### Crystals that contain tellurium: mean nearest-neighbour distance and band gap

For this report I calculated the mean nearest-neighbour distance and band gap of 9 crystals that contain tellurium, using r2SCAN+SOC in VASP, and the results are gathered in the table below. It should be said that the mean atomic mass is taken from the formula and is not an output of the calculations.

| crystal | mean nearest-neighbour distance (Å) | band gap (eV) | mean atomic mass (u) |
|---|---|---|---|
| NbTe (NiAs type) | 2.8217 | 0.0 | 110.25 |
| BeTe (zinc blende) | 2.4525 | 2.1 | 68.31 |
| MgTe (zinc blende) | 2.7982 | 2.8 | 75.95 |
| SnPbTe2 (P4/mmm) | 3.2270 | 0.0 | 145.28 |
| MgPb4Te3Se2 (I-4m2) | 2.9544 | 0.5 | 139.38 |
| PbTe (CsCl type) | 3.4472 | 0.0 | 167.40 |
| MgTe (wurtzite) | 2.7975 | 2.9 | 75.95 |
| HgTe (zinc blende) | 2.8435 | 0.0 | 164.09 |
| MgCd4Te3Se2 (I-4m2) | 2.7295 | 1.0 | 101.47 |

- For the 4 crystals that contain magnesium, the average band gap comes to 1.8 eV, against 0.4 eV for the remaining crystals.
- The data suggest that the band gap tends to decrease as the mean atomic mass increases, even if not every crystal follows this.
- MgTe (wurtzite) goes against this. Its mean atomic mass is higher than that of BeTe (75.95 u against 68.31 u), yet its band gap is larger (2.9 eV against 2.1 eV).